### Bulk modulus and formation energy of crystals that contain strontium: calculated values

Using Quantum ESPRESSO 7.5 and PBE, we determined the bulk modulus and formation energy of 7 crystals that contain strontium. The table summarizes these results.

```
crystal,bulk modulus (GPa),formation energy (eV/atom)
Sr3Ca5 (I4/mmm),14.54,0.02
SrZn2Sb2 (P-3m1),43.18,-0.49
SrHg (CsCl type),27.41,-0.55
BaSr2PbO (P4/mmm),38.57,-1.41
SrS (rock salt),48.67,-2.17
Sr4SeO3 (Pm-3m),62.11,-2.25
BaSrLiReO6 (F-43m),88.60,-2.34
```

The data showed a general tendency for the bulk modulus to be lower where the formation energy was higher. The comparison of SrZn2Sb2 with SrHg ran counter to this: a formation energy of -0.49 eV/atom against -0.55 eV/atom came with a bulk modulus of 43.18 GPa against 27.41 GPa, so the bulk modulus of SrZn2Sb2 was higher.